### Crystals of space group Imm2: bulk modulus and volume per atom

The table below gives calculated bulk modulus and volume per atom for 11 crystals of space group Imm2, obtained with PBE as implemented in the unnamed plane-wave code.

| crystal | bulk modulus (GPa) | volume per atom (Å³) |
|---|---|---|
| CsKBa4As2Br4 | 19.86 | 40.76 |
| GaIn2SbAs2 | 47.23 | 29.65 |
| ZnHg2TeS2 | 47.63 | 27.50 |
| Si3Sn2 | 60.17 | 26.16 |
| GaIn2As2N | 65.10 | 22.37 |
| Al2Ga2InP5 | 75.21 | 21.91 |
| AlGa2P3 | 78.85 | 20.88 |
| AlIn6BP6N2 | 79.10 | 20.86 |
| Nb2AsP | 174.31 | 16.85 |
| TaNbAsP | 182.23 | 16.78 |
| YTiAl2O6 | 182.88 | 10.02 |

Without exception, the order of the crystals by volume per atom is the inverse of their order by bulk modulus.